# Survey of densities of states near the Fermi level across crystals of space group P4/nmm

Calculations with PBEsol in VASP provided the densities of states near the Fermi level of 8 crystals of space group P4/nmm, which are presented in the following table. Prior to these calculations, all structures were relaxed with PBE. The column for mean atomic mass is derived from the chemical formulae rather than from the calculations.

\begin{tabular}{lrr}
\hline
crystal & DOS within 0.2 eV of the Fermi level (states/eV per atom) & mean atomic mass (u) \\
\hline
Cu2Sb & 0.32 & 83 \\
LaCrPO & 0.33 & 59 \\
LaMgBiSb & 0.52 & 123 \\
LiFeP & 0.52 & 31 \\
Mn2As & 0.54 & 62 \\
CaMnBi2 & 0.68 & 128 \\
VMnP & 0.79 & 46 \\
LiCoAs & 0.79 & 47 \\
\hline
\end{tabular}

The data do not indicate a systematic dependence of the mean atomic mass on the density of states near the Fermi level. Averaged over the 3 crystals that contain manganese, the density of states near the Fermi level is 0.67 states/eV per atom. The remaining crystals average 0.50 states/eV per atom.